## Crystals of space group P4mm that contain silver: formation energy, volume per atom and density

We calculate the formation energy, volume per atom and density of 7 crystals of space group P4mm that contain silver with SevenNet-l3i5 in SevenNet 0.13.0, and the following table reports the results. The calculations do not produce the mean atomic mass. We obtain it from the formula.

| crystal | mean atomic mass (u) | formation energy (eV/atom) | volume per atom (Å³) | density (g/cm³) |
|---|---|---|---|---|
| AlAgPtIr | 130.54 | −0.28 | 15.488 | 13.995 |
| CuAgIrRu | 116.18 | 0.16 | 14.799 | 13.036 |
| InAg9SnSb | 110.51 | 0.00 | 19.553 | 9.385 |
| AlCoAgPt | 97.22 | −0.15 | 14.241 | 11.336 |
| Fe2Ag3Pd3 | 94.32 | 0.10 | 15.472 | 10.123 |
| Fe2Co3Ag3 | 76.51 | 0.17 | 14.137 | 8.987 |
| Fe2Ni3Ag3 | 76.42 | 0.17 | 13.912 | 9.121 |

The table shows a general tendency for the volume per atom to rise as the mean atomic mass rises. Compare AlAgPtIr with InAg9SnSb. The mean atomic mass of AlAgPtIr is higher (130.54 u against 110.51 u), while its volume per atom is smaller (15.488 Å³ against 19.553 Å³). For the volume per atom, InAg9SnSb marks the upper end of the table at 19.553 Å³, and Fe2Ni3Ag3 marks the lower end at 13.912 Å³.